### Table of maximum atomic spin moment, band gap and effective hole mass for single layers

Calculations with rev-vdW-DF2 in VASP 6.6.1 supplied the maximum atomic spin moment, band gap and effective hole mass of the 6 single layers shown in the table.

| crystal | max. spin moment of an atom (μB) | band gap (eV) | hole mass (mₑ) |
|---|---|---|---|
| MnPtS4 | 2.9 | 0.50 | 0.6 |
| CrPS4 | 2.8 | 0.67 | 1.1 |
| CrClO | 2.8 | 0.67 | 0.6 |
| Cr3InCl4O4 | 2.9 | 0.97 | 0.8 |
| CrBr3 | 2.9 | 1.54 | 3.9 |
| CrCl3 | 2.8 | 1.77 | 3.2 |

Where the band gap is larger, the effective hole mass is usually larger too. Cr3InCl4O4 has a larger band gap than CrPS4 (0.97 eV against 0.67 eV), yet its effective hole mass is smaller, at 0.8 mₑ against 1.1 mₑ.